### Mean nearest-neighbour distance and surface energy of films with (11-20) faces that contain tellurium

The mean nearest-neighbour distance and surface energy shown here were obtained from PET-MAD-S 1.6 calculations in UPET for 19 films with (11-20) faces that contain tellurium.

| crystal | crystal structure | film | mean nearest-neighbour distance (Å) | surface energy (J/m²) |
|---|---|---|---|---|
| AlCuTe2(11-20) | R-3m | 8.0 Å | 2.475 | 0.085 |
| HgCdTe2(11-20) | R3m | 4.7 Å | 2.761 | 0.199 |
| Hg5Te3Se2(11-20) | R3m | 6.9 Å | 2.704 | 0.203 |
| Pb3TeSeS(11-20) | P3m1 | 4.4 Å | 2.804 | 0.207 |
| CdHg2Te2S(11-20) | P3m1 | 6.8 Å | 2.661 | 0.226 |
| GeSnTeS(11-20) | R3m | 8.3 Å | 2.604 | 0.268 |
| Mg2TeS(11-20) | P3m1 | 4.3 Å | 2.513 | 0.314 |
| ZnTe(11-20) | wurtzite | 10.7 Å | 2.603 | 0.316 |
| MgCdTe2(11-20) | P3m1 | 6.9 Å | 2.757 | 0.326 |
| Zn5Te3Se2(11-20) | R3m | 8.5 Å | 2.503 | 0.337 |
| Cd5Te2Se2S(11-20) | R3m | 6.7 Å | 2.627 | 0.338 |
| MgZn2Te3(11-20) | P3m1 | 8.7 Å | 2.629 | 0.342 |
| Zn2TeSe(11-20) | R3m | 8.4 Å | 2.460 | 0.344 |
| In2TeSe(11-20) | R-3m | 6.4 Å | 2.910 | 0.353 |
| Zn4CdTe2S3(11-20) | R3m | 6.2 Å | 2.363 | 0.354 |
| GeSn4Te4Se(11-20) | R3m | 6.5 Å | 2.796 | 0.396 |
| GeSn2Te2Se(11-20) | P3m1 | 6.4 Å | 2.731 | 0.401 |
| Pb2TeSe(11-20) | R-3m | 6.7 Å | 2.951 | 0.532 |
| Ga2SiTe(11-20) | P3m1 | 6.2 Å | 2.458 | 0.639 |

Across the table, the mean nearest-neighbour distance did not follow the surface energy in any clear way.